### Crystals of three elements: formation energies

The table lists the formation energies of 11 crystals of three elements, calculated with PBEsol in Quantum ESPRESSO. The mean atomic mass is determined by the formula and requires no calculation.

```
crystal,structure,mean atomic mass (u),formation energy (eV/atom)
Al4AsN3,P3m1,28.11,-0.9696
Al2Ru3Mo3,R32,80.63,-0.1662
ZnCuS4,P2_1/c,42.86,-0.3117
Si8Ge3C5,I-4m2,31.41,0.2638
Al2CoCu,P2/m,44.11,-0.1701
TiNbAl2,Heusler,48.68,-0.1490
Ti3NO2,P-3m1,31.60,-2.3552
TiSnC2,R-3m,47.65,0.4234
Si3Ge2C,P3m1,40.25,0.3200
Zn5CdO6,Cm,44.61,-1.3765
Zn2SeS,P3m1,60.45,-0.7291
```

TiSnC2 has the highest formation energy in the table, 0.4234 eV/atom. The lowest value, -2.3552 eV/atom, belongs to Ti3NO2. No clear relation between the formation energy and the mean atomic mass is apparent in the table. For the 3 crystals that contain carbon, the formation energy averages 0.3357 eV/atom. The remaining crystals average -0.7784 eV/atom.